The table lists the calculated formation energy, maximum zone-centre phonon frequency without LO shift and bulk modulus of 16 crystals that contain mercury. All values were obtained with PET-OMat-S in UPET.

```
crystal                     formation energy (eV/atom)  max. phonon at Γ, no LO shift (cm⁻¹)  bulk modulus (GPa)
Hg5Se3S2 (I-4m2)                                −0.161                                222.11                  43
Zn3HgTe3S (P3m1)                                −0.397                                286.09                  42
ZnCd2Hg2S5 (Imm2)                               −0.458                                275.75                  54
Zn2NiHg (P4/mmm)                                −0.030                                205.91                  58
MgCdHg3Te5 (Imm2)                               −0.358                                249.79                  33
Hg6Te3Se2S (P3m1)                               −0.144                                228.66                  36
BaHg2SnSe4 (I222)                               −0.693                                211.98                  30
Hg2TeSe (P3m1)                                  −0.164                                146.07                  36
RbHgBr3 (cubic perovskite)                      −1.073                                130.74                  22
HgSnN2 (P3m1)                                    0.675                                589.36                  98
Al4GaHgSe8 (F-43m)                              −0.659                                332.18                  57
Mg2HgSe2S (I-4m2)                               −0.934                                302.26                  47
K3NaHg8 (P3m1)                                  −0.238                                117.43                  14
ZnCd2Hg2Se5 (Imm2)                              −0.456                                193.05                  45
Cd5Hg3Se4S4 (R3m)                               −0.451                                270.09                  47
MnAl4HgSe8 (F-43m)                              −0.680                                345.87                  64
```

Where the maximum zone-centre phonon frequency without LO shift is higher, the bulk modulus is mostly higher too. One deviation from the trend is found when Zn3HgTe3S is compared with Zn2NiHg: with a higher maximum zone-centre phonon frequency without LO shift (286.09 cm⁻¹ against 205.91 cm⁻¹), Zn3HgTe3S nevertheless has a bulk modulus that is lower (42 GPa against 58 GPa). With 589.36 cm⁻¹, HgSnN2 has the highest maximum zone-centre phonon frequency without LO shift of all crystals in the table, whereas the maximum zone-centre phonon frequency without LO shift of K3NaHg8 is lowest, at 117.43 cm⁻¹.